This report covers 9 point defects in crystals that contain platinum. For each of them I calculated the outward shift of the neighbours and maximum shift of a host atom with MEAM in LAMMPS, and the table gives the values.

| crystal | crystal structure | defect | mean outward shift of neighbours (Å) | max. shift of a host atom (Å) |
|---|---|---|---|---|
| PtMo3 | Pm-3n | Pt-on-Mo antisite, cell of 32 atoms | 0.1 | 0.215 |
| Cu5Pt | Cmmm | Pt-on-Cu antisite (site 3 of 3), cell of 36 atoms | 0.0 | 0.045 |
| PtMo | WC type | Mo-on-Pt antisite, −1% biaxial strain in the (0001) plane, cell of 36 atoms | 0.0 | 0.018 |
| VPt3 | Cu3Au type | V vacancy, cell of 31 atoms | 0.0 | 0.010 |
| Al2Pt | antifluorite | Pt vacancy, cell of 23 atoms | 0.0 | 0.011 |
| CuPt3 | Cu3Au type | Cu-on-Pt antisite, cell of 32 atoms | 0.0 | 0.029 |
| FePt3 | P4/mmm | Pt vacancy (site 2 of 2), cell of 31 atoms | 0.0 | 0.032 |
| AlPt | P2_13 | Al vacancy, cell of 31 atoms | −0.1 | 0.068 |
| Fe7Pt | Im-3m | Fe vacancy (next to 6 Fe and 2 Pt), cell of 31 atoms | −0.1 | 0.069 |

As far as these results go, there is no clear link between maximum shift of a host atom and outward shift of the neighbours.